Volume per atom, density and band gap of crystals that contain lead

Calculated values of the volume per atom, density and band gap for 9 crystals that contain lead are summarized below. The calculations used RPBE as implemented in Quantum ESPRESSO 7.5. The mean atomic mass is given for reference and follows from the formula, not from the calculations.

```
crystal                    volume per atom (Å³)  mean atomic mass (u)  density (g/cm³)  band gap (eV)
SrTi2PbO6 (Fm-3m)                          12.7                 48.65            6.387          1.894
PbTiO3 (cubic perovskite)                  12.8                 60.61            7.879          1.716
TiSnPb2O6 (P4/mmm)                         13.6                 67.70            8.277          1.847
HfTiPb2O6 (P4/mmm)                         13.8                 73.68            8.856          1.698
ZrTiPb2O6 (P4/mmm)                         13.9                 64.95            7.743          1.690
CdPtPb (half-Heusler)                      25.3                171.56           11.281          0.000
CdPtPb (P-43m)                             25.4                171.56           11.237          0.000
CdPbTeSe (R3m)                             30.4                131.55            7.195          0.270
SnPbTeSe (P4/mmm)                          33.0                133.12            6.698          0.000
```

Among these crystals, SnPbTeSe has the largest volume per atom, 33.0 Å³, and SrTi2PbO6 the smallest, 12.7 Å³. In general, the volume per atom is smaller where the band gap is larger, with some exceptions. Compared with CdPtPb (half-Heusler), CdPbTeSe has a larger band gap (0.270 eV versus 0.000 eV) but a volume per atom that is larger (30.4 Å³ versus 25.3 Å³), contrary to the general tendency. Taking only the 5 crystals that contain oxygen, the mean volume per atom comes to 13.4 Å³. Over all other entries it is 28.5 Å³.

Band gaps calculated with RPBE are usually smaller than measured ones.